Computed Young's modulus, elastic constant C12, Poisson's ratio and elastic constant C11 across crystals of space group P4/mmm that contain platinum

This section collects Young's modulus, elastic constant C12, Poisson's ratio and elastic constant C11 for 9 crystals of space group P4/mmm that contain platinum. The values are results of SevenNet-l3i5 calculations carried out with SevenNet 0.13.0.

```
crystal,Young's modulus (GPa),C12 (GPa),Poisson's ratio,C11 (GPa)
Fe8Co7Pt,133.49,86.8,0.28,100
Ta2CuPt,100.43,190.7,0.41,205
Mn2CoPt,175.20,144.5,0.34,243
Ti4Co5Pt,104.61,155.4,0.40,181
Fe5Co4Pt,222.20,139.3,0.32,287
Co2Ni5Pt,255.33,131.7,0.33,386
Fe7Pd6Pt,133.89,83.7,0.36,218
Fe2Ni5Pt,183.35,95.6,0.33,280
Y2ZnPt,61.32,71.4,0.38,115
```

There is a general tendency for the Young's modulus to be lower in crystals whose Poisson's ratio is higher. An exception is found in Co2Ni5Pt and Fe8Co7Pt. The Poisson's ratio is 0.33 for Co2Ni5Pt and 0.28 for Fe8Co7Pt, so Co2Ni5Pt has the higher Poisson's ratio, while its Young's modulus, 255.33 GPa, is higher than that of Fe8Co7Pt, 133.49 GPa. Among these crystals, Ta2CuPt has the highest Poisson's ratio (0.41), while Fe8Co7Pt has the lowest (0.28).